### Formation energy, mean nearest-neighbour distance, maximum zone-centre phonon frequency without LO shift and minimum optical phonon frequency of crystals of space group P4/mmm

The table lists the formation energy, mean nearest-neighbour distance, maximum zone-centre phonon frequency without LO shift and minimum optical phonon frequency of 18 crystals of space group P4/mmm, calculated with PBEsol in GPAW 26.7.0.

| crystal | formation energy (eV/atom) | mean nearest-neighbour distance (Å) | max. phonon at Γ, no LO shift (cm⁻¹) | min. optical phonon at Γ (cm⁻¹) |
|---|---|---|---|---|
| NaBi | −0.316 | 3.40 | 160.80 | 101.27 |
| CsRbPb2I6 | −1.146 | 3.37 | 119.45 | −30.28 |
| Tl2IBr | −0.792 | 3.37 | 65.88 | 12.44 |
| SrMgTe2 | −1.155 | 3.16 | 168.00 | −37.87 |
| RbSr3AsSe2 | −1.285 | 3.06 | 185.70 | 28.70 |
| KGeI2Br | −1.022 | 3.04 | 77.12 | −67.89 |
| LiInCl2 | −1.162 | 2.95 | 218.37 | −133.93 |
| CsCuICl | −0.522 | 2.94 | 282.26 | −129.71 |
| NaP | −0.087 | 2.79 | 285.36 | 175.57 |
| TiTaMo2 | −0.109 | 2.74 | 283.48 | 123.13 |
| IrRu | −0.029 | 2.68 | 179.84 | 158.57 |
| TaVRu2 | −0.256 | 2.60 | 251.78 | 112.45 |
| TiNiSi2 | −0.592 | 2.57 | 411.03 | 64.71 |
| VWSi2Ge2 | −0.278 | 2.56 | 411.38 | 157.60 |
| SrMgF4 | −3.564 | 2.27 | 420.32 | 43.14 |
| LuMgNO | −2.222 | 2.23 | 521.70 | 155.86 |
| Ba2TiPbO6 | −2.445 | 2.18 | 708.64 | −308.52 |
| Na4BN2Cl | −0.689 | 2.06 | 1632.27 | 91.02 |

NaBi has the largest mean nearest-neighbour distance in the table (3.40 Å). The smallest mean nearest-neighbour distance is found for Na4BN2Cl (2.06 Å). Sorted by mean nearest-neighbour distance, the crystals fall roughly into the reverse order by maximum zone-centre phonon frequency without LO shift. A larger mean nearest-neighbour distance usually comes with a lower maximum zone-centre phonon frequency without LO shift. Compare CsCuICl (mean nearest-neighbour distance 2.94 Å, maximum zone-centre phonon frequency without LO shift 282.26 cm⁻¹) with IrRu (mean nearest-neighbour distance 2.68 Å, maximum zone-centre phonon frequency without LO shift 179.84 cm⁻¹). The mean nearest-neighbour distance is larger for CsCuICl, but the maximum zone-centre phonon frequency without LO shift is higher, contrary to the tendency. Where a phonon frequency in the table is negative, it is to be read as imaginary, and the structure is then not stable in this form.